**Results for crystals that contain molybdenum: mean nearest-neighbour distance, density and formation energy**

The table lists the mean nearest-neighbour distance, density and formation energy of 15 crystals that contain molybdenum, calculated with PBEsol in Quantum ESPRESSO. Unlike the other values, the mean atomic mass was not calculated but taken from the formula.

```
crystal    structure  mean atomic mass (u)  mean nearest-neighbour distance (Å)  density (g/cm³)  formation energy (eV/atom)
WMoSi4          C2/m                    65                                2.590            8.160                      -0.526
W3Mo2           Fmmm                   149                                2.718           15.861                       0.002
CoMo2         I4/mcm                    84                                2.464           10.212                       0.013
MoSnS4           I-4                    57                                2.273            3.492                      -0.302
Ru3Mo5          C2/m                    98                                2.589           11.086                       0.164
TiMoC          I-4m2                    52                                2.032            6.837                      -0.452
V4MoSi3       I4/mcm                    48                                2.428            6.109                      -0.583
Al5Mo         P6_322                    38                                2.735            4.223                      -0.241
NbV8MoSi6      I-42m                    48                                2.434            6.008                      -0.579
WMoO5           Cmcm                    51                                1.865            4.847                      -1.897
CoRe6Mo        P-6m2                   159                                2.679           18.695                       0.068
NbWMo           P3m1                   124                                2.741           12.871                      -0.079
TaNbMo2         Pmmm                   116                                2.740           11.878                      -0.093
Ta3Mo           Cmcm                   160                                2.783           15.639                      -0.079
MoC        NiAs type                    54                                2.188            8.758                      -0.069
```

On the whole, the formation energy is higher where the density is higher, although the tendency is not strict. An exception is seen for V4MoSi3 and MoSnS4: V4MoSi3 has the higher density of the two (6.109 g/cm³ against 3.492 g/cm³), yet its formation energy is lower (-0.583 eV/atom against -0.302 eV/atom). Another exception is given by Ta3Mo and CoMo2. Although Ta3Mo has a higher density than CoMo2, 15.639 g/cm³ versus 10.212 g/cm³, a formation energy of -0.079 eV/atom is computed for it, which is lower than the 0.013 eV/atom of CoMo2. For Ru3Mo5, a formation energy of 0.164 eV/atom is obtained, the highest in the table. The lowest, -1.897 eV/atom, is obtained for WMoO5.